The table below lists the density of states near the Fermi level and mean nearest-neighbour distance of 8 films with (010) faces that contain germanium, as calculated with PBE in GPAW 26.7.0.

| crystal | crystal structure | film | DOS within 0.2 eV of the Fermi level (states/eV per atom) | mean nearest-neighbour distance (Å) |
|---|---|---|---|---|
| Ti4GaSi2Ge(010) | – | 10 Å, Ge at the surface | 0.76 | 2.534 |
| VWSi2Ge2(010) | Cmmm | 4.0 Å | 1.25 | 2.549 |
| TiTaSiGe(010) | Cm | 3.6 Å | 1.03 | 2.576 |
| Nb3W3Si8Ge4(010) | – | 12 Å, Ge at the surface | 0.48 | 2.623 |
| TiTaGe2(010) | Amm2 | 7.6 Å | 0.85 | 2.650 |
| ZrGe(010) | Pnma | 7.9 Å | 0.53 | 2.656 |
| Ba2Sc2AlSi2Ge(010) | – | 8 Å, Al at the surface | 0.88 | 2.767 |
| ScGe(010) | Cmcm | 5.1 Å | 0.80 | 2.769 |

Within this table, the density of states near the Fermi level showed no consistent dependence on the mean nearest-neighbour distance.